Below are the change in volume per atom and distance to the site's neighbours of 21 point defects in crystals that contain oxygen. All values were calculated with CHGNet 0.3.0+D3(BJ), using the chgnet package.

```
crystal     crystal structure                                                                defect  change in volume (%)  mean distance to neighbours (Å)
Si3GeO8                  Cmmm                                            Sb-doped, cell of 24 atoms                   6.7                             1.96
NaNO3                    R-3c                                                                25% Si                   6.4                             1.57
RbNa2BO3                 Pmmn                                            Ge-doped, cell of 28 atoms                   5.0                             1.76
AlGaO3                    R32                                            Hg-doped, cell of 40 atoms                   4.0                             2.26
CsAlO2                  Fd-3m                                            Zn-doped, cell of 32 atoms                   2.9                             1.91
Na2CaOF2               P4/mmm      K-doped, +1% biaxial strain in the (001) plane, cell of 24 atoms                   2.8                             2.49
MgZnGe2O6                  R3                                            Cd-doped, cell of 40 atoms                   1.8                             2.15
BaSi6N8O                 Imm2                                            Al-doped, cell of 32 atoms                   1.5                             1.80
HfSO                    P2_13                                             F-doped, cell of 24 atoms                   0.9                             2.20
Y2O3                    P-3m1                                                               11.1% N                   0.6                             2.55
SiO2                     C2/c                                                               8.33% N                   0.6                             1.68
Sr2NiTeO6                I4/m                                            La-doped, cell of 50 atoms                   0.5                             2.61
Sr2NiWO6                 I4/m                                            Zn-doped, cell of 40 atoms                   0.5                             2.09
NbCl3O                P-42_1m                                                               12.5% N                   0.4                             1.82
Li2TaNbO6                  R3                                            Ti-doped, cell of 40 atoms                  -0.3                             2.00
MgZnO2                   P3m1                                             H-doped, cell of 32 atoms                  -0.4                             1.96
AgSbO3                  Fd-3m                                            Mn-doped, cell of 40 atoms                  -1.0                             2.41
MgTiO3                    R-3                                            Al-doped, cell of 40 atoms                  -1.3                             1.95
Ca3MnO4                  C2/m                     16.7% Sc, +0.5% biaxial strain in the (010) plane                  -1.3                             2.20
KNbO3                      Pm  Re-doped, +2.25% biaxial strain in the (001) plane, cell of 30 atoms                  -1.7                             1.96
AlIn2Cu3O6               C2/m                                            Zn-doped, cell of 36 atoms                  -1.9                             2.12
```

Highest value of change in volume per atom: Sb-doped Si3GeO8, 6.7 %. Lowest value: Zn-doped AlIn2Cu3O6, -1.9 %. Between the change in volume per atom and the distance to the site's neighbours there is no clear relation in this data. Averaged over the 3 crystals that contain sodium, the change in volume per atom is 4.7 %. Averaged over the others, it is 0.7 %.